### Point defects in crystals that contain germanium: change in volume per atom and distance to the site's neighbours

Using UPET 0.3.1 with PET-OMat-S, we obtained the change in volume per atom and distance to the site's neighbours of 9 point defects in crystals that contain germanium, listed in the table below.

```
crystal     crystal structure                      defect  change in volume (%)  mean distance to neighbours (Å)
Si2GeC                   P3m1                     11.1% N                  0.58                           2.0564
SiGe7                   P-4m2   P-doped, cell of 32 atoms                 −0.62                           2.4259
Ni4SiGe3                   Pm                    8.33% Al                 −0.29                           2.4418
CoNiSi3Ge                 R3m  Pt-doped, cell of 24 atoms                  2.73                           2.4872
SiGe3                   P-4m2  In-doped, cell of 64 atoms                  1.06                           2.6006
Si8Ge3Sn                 P3m1  Al-doped, cell of 36 atoms                  0.81                           2.4649
Si2Ge                    P3m1  Ga-doped, cell of 24 atoms                  0.86                           2.4268
Pt3IrSi3Ge                 Pm                    16.7% Ga                  1.55                           2.7303
Si7Ge                   I-42m  Sb-doped, cell of 32 atoms                  1.78                           2.5852
```

The distance to the site's neighbours spans from 2.0564 Å for Si2GeC with 11.1% N to 2.7303 Å for Pt3IrSi3Ge with 16.7% Ga. Crystals with a larger change in volume per atom mostly have a larger distance to the site's neighbours as well. Compare Pt-doped CoNiSi3Ge and In-doped SiGe3: the change in volume per atom is 2.73 % for Pt-doped CoNiSi3Ge and 1.06 % for In-doped SiGe3, while the distance to the site's neighbours is 2.4872 Å and 2.6006 Å. Against the tendency, the distance to the site's neighbours of Pt-doped CoNiSi3Ge is smaller.